## Table of in-plane Young's modulus, mean nearest-neighbour distance and work function for single layers

For each of 6 single layers, the in-plane Young's modulus, mean nearest-neighbour distance and work function were calculated with LDA in GPAW 26.7.0 and entered in the table below.

```
crystal	in-plane Young's modulus (N/m)	mean nearest-neighbour distance (Å)	work function (eV)
NiO	114.0	1.85	5.2
Sb	44.2	2.80	4.0
C	218.1	1.41	4.5
WTe2	101.3	2.69	4.6
MoS2	138.4	2.38	5.9
TiS2	86.3	2.38	5.9
```

Ordering the crystals by work function does not bring the mean nearest-neighbour distance into any recognisable order.